Calculations with vdW-DF-C09 in SIESTA gave the minimum direct gap and ionisation energy of 6 films that contain silicon, which are collected in the table. The structures used were those relaxed previously with PBEsol, a separate method.

```
crystal,crystal structure,film,minimum direct gap (eV),ionisation energy (eV)
ZnSiBiAs(11-20),R3m,8.3 Å,0.6,4.63
Mg2Si2SeO5(100),–,"12 Å, Se at the surface",0.8,4.16
Si3N4(0001),P6_3/m,7.3 Å,1.8,5.79
Mg2Si2SO5(100),–,"12 Å, S at the surface",2.5,5.91
SiGeO4(100),P-42_1m,6.5 Å,2.9,8.49
MgSiO3(100),–,"12 Å, O at the surface",4.7,7.82
```

As a tendency, the crystals whose ionisation energy is higher also show a larger minimum direct gap. An exception is found in ZnSiBiAs(11-20) and Mg2Si2SeO5(100): the ionisation energy of ZnSiBiAs(11-20) is higher (4.63 eV against 4.16 eV), but its minimum direct gap of 0.6 eV is smaller than the 0.8 eV of Mg2Si2SeO5(100). The minimum direct gap ranges from 0.6 eV for ZnSiBiAs(11-20) to 4.7 eV for MgSiO3(100).